Calculations with PBEsol, carried out in VASP, provide the electron affinity, minimum direct gap, surface energy and ionisation energy of the 15 films with (100) faces that contain nitrogen listed in the table below.

| crystal | crystal structure | film | electron affinity (eV) | minimum direct gap (eV) | surface energy (J/m²) | ionisation energy (eV) |
|---|---|---|---|---|---|---|
| Al2GaInN4(100) | I-4 | 6.8 Å | 4.62 | 0.45 | 2.6 | 4.79 |
| AlIn2BN4(100) | I-4 | 11.4 Å | 4.72 | 0.47 | 2.4 | 5.09 |
| Al2GaN3(100) | Cmc2_1 | 14.1 Å | 3.13 | 2.79 | 2.4 | 5.91 |
| Zn2GaPN4(100) | I-4 | 4.5 Å | 4.78 | 1.15 | 2.4 | 5.50 |
| GaAlN2(100) | P-4m2 | 4.7 Å | 4.03 | 1.55 | 2.3 | 5.39 |
| Sc2InN3(100) | C2/m | 9.6 Å | 3.87 | 0.23 | 2.2 | 4.10 |
| Sc3AlIn2N6(100) | C2/m | 14.3 Å | 3.62 | 0.40 | 2.0 | 4.02 |
| InAlN2(100) | Pmn2_1 | 8.2 Å | 4.30 | 1.14 | 1.6 | 5.44 |
| ScGaN2(100) | Pmn2_1 | 5.0 Å | 2.69 | 1.94 | 1.6 | 4.52 |
| Sc3AlN4(100) | I4/mmm | 8.8 Å | 3.24 | 0.40 | 1.2 | 3.64 |
| Sc3InN4(100) | I4/mmm | 11.3 Å | 2.84 | 1.19 | 1.2 | 4.03 |
| AlGa2As2N(100) | I-4m2 | 3.7 Å | 4.41 | 0.43 | 0.5 | 4.84 |
| CsCSN(100) | Pnma | 15.9 Å | 1.28 | 4.30 | 0.1 | 5.55 |
| CsCNO(100) | Pnma | 3.9 Å | 1.35 | 4.55 | 0.1 | 5.90 |
| Au4IN(100) | I-4m2 | 7.2 Å | 3.88 | 0.98 | 0.1 | 4.43 |

Of the crystals in the table, CsCNO(100) has the largest minimum direct gap (4.55 eV) and Sc2InN3(100) the smallest (0.23 eV). The minimum direct gap and the ionisation energy tend to increase together: crystals with a larger minimum direct gap mostly show a higher ionisation energy. The tendency does not hold for Sc3InN4(100) and AlGa2As2N(100). The minimum direct gap is 1.19 eV for Sc3InN4(100) and 0.43 eV for AlGa2As2N(100), but the ionisation energy of Sc3InN4(100), 4.03 eV, is lower than the 4.84 eV of AlGa2As2N(100). The 6 crystals that contain indium have a mean minimum direct gap of 0.65 eV, against 2.01 eV for the remaining crystals.